Electron affinity, minimum direct gap and ionisation energy across a set of films that contain magnesium

For 9 films that contain magnesium, the electron affinity, minimum direct gap and ionisation energy were calculated with PBE+D3(BJ) using CP2K, and the results are collected in the following table. Before these calculations, the structures were relaxed with a different method, PBEsol.

| crystal | crystal structure | film | electron affinity (eV) | minimum direct gap (eV) | ionisation energy (eV) |
|---|---|---|---|---|---|
| Mg5ZnO6(010) | Cmmm | 12.7 Å | 1.8 | 3.6 | 4.211 |
| MgO(110) | rock salt | 16.4 Å | 2.6 | 2.1 | 4.765 |
| Mg3ZnO4(110) | P4/mmm | 10.6 Å | 2.4 | 2.9 | 4.808 |
| Mg2AsI(11-20) | R3m | 6.6 Å | 3.5 | 1.5 | 5.012 |
| MgCd3O4(010) | Amm2 | 13.0 Å | 4.9 | 0.6 | 5.533 |
| MgZnO2(11-20) | R3m | 4.9 Å | 3.5 | 2.2 | 5.533 |
| MgZn2O3(11-20) | P3m1 | 8.1 Å | 4.0 | 1.8 | 5.682 |
| MgZn2CdO4(010) | Cm | 5.0 Å | 4.1 | 1.6 | 5.696 |
| MgZn3O4(11-20) | R3m | 4.8 Å | 3.9 | 1.8 | 5.704 |

Sorting the crystals by minimum direct gap reveals a general tendency for the electron affinity to be smaller where the minimum direct gap is larger. The trend does not hold for every pair. For MgZn2O3(11-20) the minimum direct gap is 1.8 eV, larger than the 1.5 eV of Mg2AsI(11-20), but the electron affinity of MgZn2O3(11-20) is 4.0 eV, which is larger than the 3.5 eV found for Mg2AsI(11-20). Among all entries, the largest electron affinity is found for MgCd3O4(010) and the smallest electron affinity for Mg5ZnO6(010), with values of 4.9 eV and 1.8 eV respectively.